The table below lists the bulk modulus, volume per atom and transverse speed of sound of 17 crystals of space group I4mm, all calculated with PBEsol in VASP 6.6.1.

```json
[
  {"crystal": "SnPb2Se2S", "bulk modulus (GPa)": 56, "volume per atom (Å³)": 26.803, "transverse speed of sound (km/s)": 2.004},
  {"crystal": "YNbPd", "bulk modulus (GPa)": 90, "volume per atom (Å³)": 19.999, "transverse speed of sound (km/s)": 2.127},
  {"crystal": "Sr4H4Br3Cl", "bulk modulus (GPa)": 39, "volume per atom (Å³)": 20.420, "transverse speed of sound (km/s)": 2.312},
  {"crystal": "Ti2NbCN2", "bulk modulus (GPa)": 297, "volume per atom (Å³)": 9.937, "transverse speed of sound (km/s)": 5.599},
  {"crystal": "YVAl6", "bulk modulus (GPa)": 96, "volume per atom (Å³)": 16.734, "transverse speed of sound (km/s)": 4.492},
  {"crystal": "Cs2SnBr5Cl", "bulk modulus (GPa)": 11, "volume per atom (Å³)": 34.455, "transverse speed of sound (km/s)": 1.189},
  {"crystal": "TiTaWC3", "bulk modulus (GPa)": 331, "volume per atom (Å³)": 10.389, "transverse speed of sound (km/s)": 4.262},
  {"crystal": "NiCuRu", "bulk modulus (GPa)": 231, "volume per atom (Å³)": 11.816, "transverse speed of sound (km/s)": 2.991},
  {"crystal": "Hf2NbCN2", "bulk modulus (GPa)": 290, "volume per atom (Å³)": 11.326, "transverse speed of sound (km/s)": 3.877},
  {"crystal": "Na4Ag4Te2SeS", "bulk modulus (GPa)": 38, "volume per atom (Å³)": 22.515, "transverse speed of sound (km/s)": 1.696},
  {"crystal": "VWGe", "bulk modulus (GPa)": 224, "volume per atom (Å³)": 14.249, "transverse speed of sound (km/s)": 2.727},
  {"crystal": "ZrHf3Si4S4", "bulk modulus (GPa)": 145, "volume per atom (Å³)": 16.271, "transverse speed of sound (km/s)": 3.587},
  {"crystal": "Cs2SnBrCl5", "bulk modulus (GPa)": 11, "volume per atom (Å³)": 31.583, "transverse speed of sound (km/s)": 1.284},
  {"crystal": "Zr2NbCN2", "bulk modulus (GPa)": 274, "volume per atom (Å³)": 11.642, "transverse speed of sound (km/s)": 4.780},
  {"crystal": "AlCoRu", "bulk modulus (GPa)": 214, "volume per atom (Å³)": 12.356, "transverse speed of sound (km/s)": 3.544},
  {"crystal": "LaScInN3", "bulk modulus (GPa)": 138, "volume per atom (Å³)": 14.180, "transverse speed of sound (km/s)": 3.156},
  {"crystal": "Zr3HfSi4S4", "bulk modulus (GPa)": 141, "volume per atom (Å³)": 16.481, "transverse speed of sound (km/s)": 3.990}
]
```

The volume per atom and the transverse speed of sound broadly move in opposite directions here, with a larger volume per atom typically paired with a lower transverse speed of sound. YVAl6 and NiCuRu break the pattern: YVAl6 has the larger volume per atom of the two (16.734 Å³ versus 11.816 Å³), and still its transverse speed of sound (4.492 km/s) is higher than that of NiCuRu (2.991 km/s). The transverse speed of sound ranges from 1.189 km/s for Cs2SnBr5Cl up to 5.599 km/s for Ti2NbCN2. NiCuRu and Zr2NbCN2 match closely in volume per atom (11.816 Å³ versus 11.642 Å³) but are well apart in transverse speed of sound, where NiCuRu has 2.991 km/s and Zr2NbCN2 has 4.780 km/s. Averaged over the 3 crystals that contain tin, the transverse speed of sound is 1.492 km/s, compared with 3.510 km/s for the rest.